Crystals that contain tin, effective hole mass and mean nearest-neighbour distance

Calculated effective hole mass and mean nearest-neighbour distance of 7 crystals that contain tin are given below. Method: PBEsol. Program: unnamed code.

```
crystal                hole mass (mₑ)  mean nearest-neighbour distance (Å)
Si5Sn3 (P-43m)                  0.159                               2.4678
Ge2SnC3 (Cc)                    0.310                               2.0033
SnPI (Cm)                       0.604                               2.6960
ZrSnO3 (R3m)                    0.892                               2.0606
Mg2SiSnN4 (Pc)                  1.142                               1.9049
Hf4SiGeSn2O16 (P-4m2)           1.511                               1.8626
SnSiO4 (P2)                     5.327                               1.7189
```

Mean nearest-neighbour distance ranges from 1.7189 Å for SnSiO4 to 2.6960 Å for SnPI. In most cases, the larger the effective hole mass, the smaller the mean nearest-neighbour distance. SnPI and Si5Sn3 depart from this. The effective hole mass of SnPI is larger (0.604 mₑ against 0.159 mₑ), but its mean nearest-neighbour distance is larger (2.6960 Å against 2.4678 Å).